Results for crystals that contain hafnium: mean nearest-neighbour distance and Debye temperature

The mean nearest-neighbour distance and Debye temperature in the following table are calculated values. They were obtained with SevenNet-l3i5 in SevenNet 0.13.0 for 16 crystals that contain hafnium. Keep in mind that the mean atomic mass is given by the formula. It is not an output of the calculations.

| crystal | mean nearest-neighbour distance (Å) | mean atomic mass (u) | elastic Debye temperature (K) |
|---|---|---|---|
| HfV2C3 (P-3m1) | 2.1380 | 52.7 | 657.61 |
| Zr2HfN3 (C2/m) | 2.2613 | 67.2 | 529.87 |
| ZrHfSiN3 (P3m1) | 2.0887 | 56.6 | 523.69 |
| HfNbN2 (P-6m2) | 2.2451 | 74.9 | 510.15 |
| Sc2Hf2O7 (Fd-3m) | 2.1006 | 50.8 | 498.17 |
| Hf3CrMo2N6 (P3m1) | 2.1864 | 72.0 | 460.21 |
| HfWMo2N4 (C2/m) | 2.1585 | 76.3 | 442.29 |
| HfNb2N3 (C2/m) | 2.1996 | 67.7 | 441.49 |
| ZrHfGe2O8 (C222) | 1.9540 | 45.2 | 429.10 |
| HfTiMn2O6 (R3) | 2.0021 | 43.2 | 426.94 |
| ZrHfTiGeO8 (I-4) | 1.8816 | 43.2 | 378.50 |
| BaHfFe2O6 (R3) | 2.0585 | 52.4 | 375.14 |
| HfZnO3 (Cm) | 1.9871 | 58.4 | 334.07 |
| BaHf2SnO6 (Pmm2) | 2.1721 | 70.9 | 318.99 |
| HfCo2SiGe (Cmcm) | 2.3635 | 79.4 | 309.87 |
| Hf2Sn2SeS7 (Cm) | 2.5769 | 74.8 | 224.56 |

The mean atomic mass and the Debye temperature vary here without any evident relation to each other. Compare HfV2C3 and BaHfFe2O6. Their mean atomic mass is almost equal, at 52.7 u and 52.4 u, while the Debye temperature is 657.61 K for HfV2C3 and 375.14 K for BaHfFe2O6. With 657.61 K, the Debye temperature of HfV2C3 is the highest in this table. The Debye temperature of Hf2Sn2SeS7, 224.56 K, is the lowest.